Computed band gap and ionisation energy of films that contain nitrogen

Using VASP 6.6.1 with HSE06, the band gap and ionisation energy were calculated for 8 films that contain nitrogen, and the table below presents them side by side. The structures used here were not relaxed with the same method but had been relaxed beforehand with PBE.

| crystal | crystal structure | film | band gap (eV) | ionisation energy (eV) |
|---|---|---|---|---|
| ScAlGaN3(010) | Imm2 | 4.4 Å | 2.9 | 5.0 |
| ScN(001) | – | 11 Å, Sc at the surface | 1.0 | 4.1 |
| LaYSc2In2N6(110) | – | 10 Å, La at the surface | 1.3 | 3.4 |
| Lu2YSc3In3N9(010) | – | 7 Å, Lu at the surface | 2.3 | 4.6 |
| Ge2N2O(010) | Cmc2_1 | 8.8 Å | 2.9 | 7.4 |
| ScInN2(110) | P4/mmm | 6.9 Å | 0.5 | 4.2 |
| AlGaPN(11-20) | P3m1 | 7.0 Å | 2.3 | 5.7 |
| Al5AsP3N(100) | – | 8 Å, N at the surface | 2.0 | 5.7 |

On the whole, the band gap and the ionisation energy rise together: where the band gap is larger, the ionisation energy is mostly higher too, with some exceptions. LaYSc2In2N6(110) and ScInN2(110) run against this tendency. LaYSc2In2N6(110) has the larger band gap (1.3 eV against 0.5 eV), while its ionisation energy of 3.4 eV is lower than the 4.2 eV of ScInN2(110).